# Net spin moment per atom and mean nearest-neighbour distance of sheets that contain selenium

Below are 11 sheets that contain selenium. For each one the table gives the net spin moment per atom and mean nearest-neighbour distance, as calculated with PBE in Quantum ESPRESSO.

```
crystal       net moment per atom (μB)  mean nearest-neighbour distance (Å)
Ti2ReSn2Se10                      0.04                                 2.58
ZrMoTe2Se2                        0.05                                 2.67
VWSe4                             0.10                                 2.52
VMoSe4                            0.13                                 2.51
Fe2SbPSe6                         0.20                                 2.35
V2TeSe3                           0.33                                 2.54
MnBi2Te2Se2                       0.71                                 2.89
La2MnTe2Se2                       0.71                                 2.94
MnSb2Te2Se2                       0.71                                 2.84
TiCrSe3                           0.74                                 2.54
TiCrSeS2                          0.77                                 2.41
```

Knowing the net spin moment per atom of a crystal in this set tells you little about its mean nearest-neighbour distance. A mean net spin moment per atom of 0.71 μB applies to the 3 crystals that contain manganese, against 0.29 μB for all other entries.